Here we collect 10 films with (110) faces together with their ionisation energy and electron affinity. Every value was calculated with r2SCAN, using GPAW 26.7.0.

| crystal | crystal structure | film | ionisation energy (eV) | electron affinity (eV) |
|---|---|---|---|---|
| HfSnO4(110) | I4_1md | 9.6 Å | 8.16 | 5.14 |
| ZnSiP2(110) | I-42d | 9.5 Å | 5.81 | 4.60 |
| AlAs(110) | zinc blende | 10.1 Å | 5.62 | 4.44 |
| GaSb(110) | zinc blende | 13.0 Å | 4.72 | 4.04 |
| SnTe(110) | rock salt | 9.1 Å | 4.62 | 3.91 |
| AgGaS2(110) | I-42d | 6.1 Å | 6.18 | 3.82 |
| CaC2(110) | I4/mmm | 8.1 Å | 5.14 | 3.22 |
| Cs2Te3(110) | Cmc2_1 | 20.6 Å | 4.12 | 3.19 |
| BaO2(110) | I4/mmm | 16.0 Å | 3.31 | 0.67 |
| C(110) | diamond | 18.9 Å, H-capped | 2.95 | 0.60 |

There is a tendency for the electron affinity and the ionisation energy to rise together: crystals with a larger electron affinity usually have a higher ionisation energy. AlAs(110) and AgGaS2(110) go against the tendency. Although the electron affinity of AlAs(110) is larger (4.44 eV versus 3.82 eV), its ionisation energy is lower than that of AgGaS2(110) (5.62 eV versus 6.18 eV).